## A table of band gap, mean nearest-neighbour distance and formation energy for crystals of space group Fm-3m

Using r2SCAN in GPAW, we calculated the band gap, mean nearest-neighbour distance and formation energy of 12 crystals of space group Fm-3m, and the results are listed below. The column for mean atomic mass is taken from the formula of each crystal, not from the calculations.

```
crystal	band gap (eV)	mean nearest-neighbour distance (Å)	formation energy (eV/atom)	mean atomic mass (u)
Ga6Mo	0.0	2.7564	0.0858	73.47
TaNbCo6	0.0	2.5511	-0.0368	78.43
Pd3Sn	0.0	2.7596	-0.4576	109.49
Ba7Sr	0.0	4.5312	0.0304	131.12
LaLuB12	0.0	1.8352	-0.4780	31.69
In3Sn	0.0	3.2585	0.0625	115.79
K2TaI6	0.0	3.0658	-1.1628	113.39
Li3Bi	0.8	2.9117	-0.6233	57.45
Cs2TeCl6	2.9	2.8089	-1.5418	67.35
Sr2TiSnO6	3.6	2.1340	-2.9475	43.78
BiF3	4.8	2.4735	-2.3672	66.49
Li8ICl7	5.7	2.5872	-1.9575	26.91
```

On the whole, mean nearest-neighbour distance and mean atomic mass go together here: where the mean nearest-neighbour distance is larger, the mean atomic mass is usually higher too. Counterexample: Li3Bi, mean nearest-neighbour distance 2.9117 Å, mean atomic mass 57.45 u, against TaNbCo6, mean nearest-neighbour distance 2.5511 Å, mean atomic mass 78.43 u. The mean nearest-neighbour distance is larger for Li3Bi, the mean atomic mass lower.